Listed here are 12 crystals of space group Imm2 that contain phosphorus with their mean nearest-neighbour distance and formation energy, each obtained from a PBEsol calculation in VASP 6.6.1. From calculations of this kind alone, it cannot be said whether every one of these crystals can be made. Some exist only on paper.

```
crystal        mean nearest-neighbour distance (Å)  formation energy (eV/atom)
Al5As3P2                                    2.3989                      -0.486
Al3SbAsP                                    2.4677                      -0.326
AlB4AsP4                                    2.0159                      -0.246
AlIn4As4P                                   2.5394                      -0.241
Ga2In3As3P2                                 2.4650                      -0.234
Ga3SbAsP                                    2.4554                      -0.230
AuSi2P3                                     2.2606                      -0.162
Ga3In2Sb3P2                                 2.4886                      -0.155
Al2Ga3Sb4P                                  2.5777                      -0.147
In3SbAsP                                    2.6399                      -0.124
AlIn2Sb2P                                   2.6249                      -0.119
Al4In4Bi4AsP3                               2.5513                      -0.057
```

Where the formation energy is higher, the mean nearest-neighbour distance is usually larger too. Against this trend, AuSi2P3 has a higher formation energy than Al3SbAsP (-0.162 eV/atom and -0.326 eV/atom), but its mean nearest-neighbour distance of 2.2606 Å is smaller than the 2.4677 Å of Al3SbAsP.